Listed here are 16 crystals of three elements together with their minimum direct gaps. The calculations used HSE06 as implemented in VASP. Geometries come from a prior relaxation with PBEsol. Unlike the other columns, the mean atomic mass needs no calculation beyond the formula.

<table>
<tr><th>crystal</th><th>structure</th><th>mean atomic mass (u)</th><th>minimum direct gap (eV)</th></tr>
<tr><td>Pb2SeS</td><td>P4/nmm</td><td>131</td><td>0.69</td></tr>
<tr><td>NaAu2N</td><td>P4/mmm</td><td>108</td><td>0.18</td></tr>
<tr><td>ZrPdGe</td><td>half-Heusler</td><td>90</td><td>1.74</td></tr>
<tr><td>Zn3Te2Se</td><td>I-4m2</td><td>88</td><td>2.11</td></tr>
<tr><td>Rb2PbO3</td><td>Cmcm</td><td>71</td><td>2.81</td></tr>
<tr><td>Si3Ge2Sn</td><td>Imm2</td><td>58</td><td>0.91</td></tr>
<tr><td>Al5GaAs6</td><td>Pmm2</td><td>55</td><td>2.11</td></tr>
<tr><td>KTaO3</td><td>Cmmm</td><td>54</td><td>4.23</td></tr>
<tr><td>Al2SbP</td><td>P-4m2</td><td>52</td><td>1.27</td></tr>
<tr><td>CdHF</td><td>half-Heusler</td><td>44</td><td>3.62</td></tr>
<tr><td>HfGe3O8</td><td>P-42m</td><td>44</td><td>3.56</td></tr>
<tr><td>Al5InP6</td><td>Cm</td><td>36</td><td>2.50</td></tr>
<tr><td>YAlO3</td><td>R32</td><td>33</td><td>6.04</td></tr>
<tr><td>CaTiO3</td><td>Amm2</td><td>27</td><td>4.48</td></tr>
<tr><td>Mg2GeO4</td><td>P-3m1</td><td>26</td><td>5.33</td></tr>
<tr><td>ScAlO3</td><td>Pnma</td><td>24</td><td>6.78</td></tr>
</table>

Minimum direct gap ranges from 0.18 eV for NaAu2N up to 6.78 eV for ScAlO3. Crystals with a higher mean atomic mass mostly have a smaller minimum direct gap. Rb2PbO3 and Al2SbP go against this: Rb2PbO3 has the higher mean atomic mass of the two (71 u against 52 u), yet its minimum direct gap is larger, 2.81 eV against 1.27 eV. The tendency also fails for KTaO3 and Al5InP6. Although KTaO3 has the higher mean atomic mass of the two (54 u versus 36 u), its minimum direct gap is larger: 4.23 eV against 2.50 eV.